**Computed mean nearest-neighbour distance and surface energy for films with (0001) faces**

For 7 films with (0001) faces I have computed the mean nearest-neighbour distance and surface energy with EAM, using LAMMPS. The results are collected in the table below.

| crystal | crystal structure | film | mean nearest-neighbour distance (Å) | surface energy (J/m²) |
|---|---|---|---|---|
| Zr(0001) | hcp | 7.7 Å | 3.142 | 1.53 |
| Ag(0001) | hcp | 7.0 Å | 2.848 | 0.85 |
| Au(0001) | P6_3/mmc | 7.2 Å | 2.812 | 0.79 |
| Ru(0001) | hcp | 10.6 Å | 2.658 | 3.03 |
| TaMo4(0001) | R-3m | 4.6 Å | 2.634 | 2.68 |
| Cu(0001) | P6_3/mmc | 6.3 Å | 2.533 | 1.17 |
| Ni(0001) | hcp | 12.3 Å | 2.481 | 1.43 |

The surface energy gives little indication of the mean nearest-neighbour distance here. The two do not appear to be related in any clear way.